Calculated volume per atom and density of crystals that contain zirconium

The following table gives the volume per atom and density of 14 crystals that contain zirconium, as calculated in UPET with PET-OMat-S+D3(BJ). Unlike the other columns, the mean atomic mass comes from the formula alone, not from the calculations.

```
crystal	structure	volume per atom (Å³)	density (g/cm³)	mean atomic mass (u)
Zr2TiO6	Immm	10.4	5.778	36.26
Zr3SiO8	R-3m	10.5	5.655	35.81
ZrSiGeN4	Cm	11.0	5.341	35.42
ZrTi3O8	C222	12.2	4.109	30.23
Zr2HfSi2GeN8	Pm	13.9	5.142	42.99
SrZrO3	Cmcm	13.9	5.408	45.37
SrZrO3	Imma	13.9	5.408	45.37
ZrAg2WS4	P3m1	18.5	6.950	77.38
ZrBrN	R-3m	18.6	5.513	61.71
ZrSe2	Pca2_1	22.6	6.090	83.06
ZrHf3Se4S4	P3m1	23.0	6.445	89.23
ZrHfSe2S2	Cm	23.0	5.907	81.96
ZrHfSnSe6	P312	25.0	6.370	95.81
Zr2I3Br3	Pm	33.6	4.965	100.36
```

The largest volume per atom in the table belongs to Zr2I3Br3 (33.6 Å³), and the smallest belongs to Zr2TiO6 (10.4 Å³). In most cases, a higher mean atomic mass goes together with a larger volume per atom. One exception: Zr2TiO6 has a higher mean atomic mass than ZrTi3O8 (36.26 u against 30.23 u), while the volume per atom of Zr2TiO6 is smaller (10.4 Å³ against 12.2 Å³). Of the crystals in the table, 5 contain oxygen. Their mean volume per atom is 12.2 Å³, while the remaining crystals average 21.0 Å³.